Calculated mean nearest-neighbour distance and minimum direct gap for crystals that contain hafnium

The table below gives the mean nearest-neighbour distance and minimum direct gap for 17 crystals that contain hafnium. All numbers come from PBE calculations run in VASP 6.6.1.

```
crystal                    mean nearest-neighbour distance (Å)  minimum direct gap (eV)
Hf3Si3N8 (R3)                                            1.808                    2.770
HfGeO4 (P-6m2)                                           1.809                    4.149
Li4Hf2SiGeO10 (P-4m2)                                    1.851                    4.579
Hf3GeO8 (Pmm2)                                           1.959                    1.980
HfTi3O8 (C2/m)                                           1.975                    1.918
HfGe5N8 (F-43m)                                          1.988                    1.434
HfTi2Sn3O9 (P4mm)                                        2.007                    1.986
Zr2HfGeO8 (P2/m)                                         2.021                    2.195
HfTi2O6 (P-3m1)                                          2.070                    1.684
Mg2HfTiO6 (P4/mmm)                                       2.086                    1.097
ZrHfCd2O6 (I4/m)                                         2.143                    1.194
HfSnPb2O6 (Fm-3m)                                        2.239                    2.515
BaHf2PbO6 (P4/mmm)                                       2.256                    3.497
HfSnS4 (Pc)                                              2.566                    0.712
HfTiPb2Se6 (Pmm2)                                        2.576                    0.593
Zr3HfSe8 (P1)                                            2.667                    0.745
BaHfS3 (cubic perovskite)                                2.709                    1.115
```

- The minimum direct gap and the mean nearest-neighbour distance seem to move in opposite directions. There may be exceptions to this.
- One exception can be seen when BaHf2PbO6 is compared with HfGe5N8. BaHf2PbO6 has the larger minimum direct gap, 3.497 eV against 1.434 eV. But its mean nearest-neighbour distance is larger, 2.256 Å against 1.988 Å.
- Another case is HfSnPb2O6 compared with HfTi3O8. Here HfSnPb2O6 has 2.515 eV for the minimum direct gap and HfTi3O8 has 1.918 eV. For the mean nearest-neighbour distance, the value of HfSnPb2O6 is 2.239 Å and that of HfTi3O8 is 1.975 Å. This means that HfSnPb2O6 has the larger minimum direct gap but a larger mean nearest-neighbour distance.